For 20 crystals of space group Cmmm I computed volume per atom, Debye temperature and maximum zone-centre phonon frequency without LO shift at the SevenNet-0 level in SevenNet 0.13.0. The table gives the values.

| crystal | volume per atom (Å³) | elastic Debye temperature (K) | max. phonon at Γ, no LO shift (cm⁻¹) |
|---|---|---|---|
| CdSn2Pb3Te6 | 33.575 | 164 | 113.0 |
| Na2PrTe2F | 31.962 | 204 | 165.1 |
| MgSn3 | 26.177 | 78 | 85.7 |
| Na2YSe2F | 24.274 | 296 | 290.2 |
| MnCo2Pt5 | 14.460 | 239 | 184.6 |
| MnCo2Pd5 | 14.284 | 261 | 212.6 |
| Ni3PdSi8 | 14.066 | 227 | 327.7 |
| Fe7PdPt8 | 14.029 | 260 | 186.0 |
| Ni3IrSi8 | 13.913 | 200 | 334.1 |
| Fe7CoPt8 | 13.852 | 277 | 190.9 |
| Co3IrSi8 | 13.636 | 224 | 380.4 |
| Fe2Ni2Pt3Rh | 13.281 | 317 | 222.7 |
| MnFe2Ni2Pt3 | 12.871 | 252 | 218.9 |
| MnCu3 | 12.398 | 277 | 259.5 |
| ScTaO4 | 12.245 | 508 | 764.5 |
| TaNb3O8 | 12.222 | 455 | 600.6 |
| Nb3VO8 | 12.150 | 480 | 629.8 |
| GaFeCo2 | 11.788 | 328 | 247.9 |
| ScAlIn2N4 | 11.688 | 519 | 632.2 |
| Nb2IrRuO8 | 11.615 | 423 | 630.4 |

The highest maximum zone-centre phonon frequency without LO shift in the table belongs to ScTaO4 (764.5 cm⁻¹), the lowest to MgSn3 (85.7 cm⁻¹). Sorting by maximum zone-centre phonon frequency without LO shift shows a tendency: the crystals with a higher maximum zone-centre phonon frequency without LO shift mostly have a smaller volume per atom. This does not hold for Na2YSe2F and Fe7CoPt8. Although Na2YSe2F has the higher maximum zone-centre phonon frequency without LO shift (290.2 cm⁻¹ against 190.9 cm⁻¹), its volume per atom of 24.274 Å³ is larger than that of Fe7CoPt8, 13.852 Å³.